# Minimum direct gap and electron affinity of films with (10-10) faces

Calculations with r2SCAN in the unnamed plane-wave code gave minimum direct gap and electron affinity for 10 films with (10-10) faces, as tabulated below.

```
crystal               crystal structure              film  minimum direct gap (eV)  electron affinity (eV)
SiSn(10-10)                    wurtzite  11.0 Å, H-capped                    1.020                    3.57
Zn2CdHg3Se3S3(10-10)               P31m            18.5 Å                    1.026                    4.78
AlN(10-10)                     wurtzite            16.3 Å                    3.388                    2.53
BaNaP(10-10)                      P-62m            13.6 Å                    0.883                    1.50
GeSn(10-10)                       P-3m1   3.7 Å, H-capped                    0.587                    4.03
CsIBr2(10-10)                      R-3m            11.1 Å                    2.153                    3.98
SiO2(10-10)                      P3_121            10.0 Å                    4.540                    3.86
ScGaN2(10-10)                      R-3m             5.4 Å                    1.188                    2.44
MgZn2Cd3O6(10-10)                  P31m            10.1 Å                    1.315                    4.62
Al3In3Sb2AsP3(10-10)               P31m            18.9 Å                    1.114                    3.95
```

Knowing electron affinity gives no clear indication of minimum direct gap for these crystals. The largest minimum direct gap in the table belongs to SiO2(10-10) at 4.540 eV, the smallest to GeSn(10-10) at 0.587 eV.